This table lists the elastic constant C33 and volume per atom of 8 crystals that contain beryllium. All values were calculated with PBE in the unnamed plane-wave code.

```json
[
  {"crystal": "ZnBe3Te3S", "structure": "R3m", "C33 (GPa)": 121, "volume per atom (Å³)": 22.0},
  {"crystal": "Be3CdTe2S2", "structure": "R3m", "C33 (GPa)": 132, "volume per atom (Å³)": 21.4},
  {"crystal": "BeSnP2", "structure": "I-42d", "C33 (GPa)": 122, "volume per atom (Å³)": 20.1},
  {"crystal": "YNbBe2Si2", "structure": "P-3m1", "C33 (GPa)": 202, "volume per atom (Å³)": 15.0},
  {"crystal": "HfBe5", "structure": "P6/mmm", "C33 (GPa)": 284, "volume per atom (Å³)": 10.2},
  {"crystal": "TaBe12", "structure": "I4/mmm", "C33 (GPa)": 260, "volume per atom (Å³)": 8.6},
  {"crystal": "Be3CoO4", "structure": "I-42m", "C33 (GPa)": 255, "volume per atom (Å³)": 8.1},
  {"crystal": "Be12Co", "structure": "I4/mmm", "C33 (GPa)": 313, "volume per atom (Å³)": 8.0}
]
```

As a rule, the volume per atom is smaller where the elastic constant C33 is higher. This is a tendency, not a strict law. Compare HfBe5 with Be3CoO4. Although HfBe5 has the higher elastic constant C33 (284 GPa, against 255 GPa), its volume per atom of 10.2 Å³ is larger than the 8.1 Å³ of Be3CoO4. Be12Co has the highest elastic constant C33 in the table, at 313 GPa. The lowest elastic constant C33 belongs to ZnBe3Te3S, at 121 GPa.